### Crystals that contain lithium: densities of states near the Fermi level

In this example, 10 crystals that contain lithium are compared. Their densities of states near the Fermi level were calculated with r2SCAN, using GPAW. For the relaxation of the crystal structures, which was done before these calculations, PBEsol had been used. The column of mean atomic mass was not produced by the calculations. It is simply worked out from the formula.

```
crystal     structure  mean atomic mass (u)  DOS within 0.2 eV of the Fermi level (states/eV per atom)
LiIn2Pt       Heusler                   108                                                      0.221
LiIn2Ir       Heusler                   107                                                      0.342
Li3In2Bi2        C2/m                    95                                                      0.271
Li2GaAu         F-43m                    70                                                      0.281
Li4NiPdAs4       C2/m                    49                                                      0.172
LiZn2Ni       Heusler                    49                                                      0.364
LiNiSe2S2        P2/m                    48                                                      0.524
LiGe             Immm                    40                                                      0.164
LiZn        CsCl type                    36                                                      0.284
Li3Ga2           R-3m                    32                                                      0.174
```

The lowest density of states near the Fermi level in this set, 0.164 states/eV per atom, belongs to LiGe, and the highest density of states near the Fermi level, 0.524 states/eV per atom, belongs to LiNiSe2S2. From these values, no clear connection between density of states near the Fermi level and mean atomic mass can be drawn. A mean density of states near the Fermi level of 0.353 states/eV per atom is found for the 3 crystals that contain nickel, and one of 0.248 states/eV per atom for all the others. Li2GaAu and LiZn have nearly the same density of states near the Fermi level, 0.281 states/eV per atom and 0.284 states/eV per atom, but clearly different values of mean atomic mass: 70 u for Li2GaAu and 36 u for LiZn.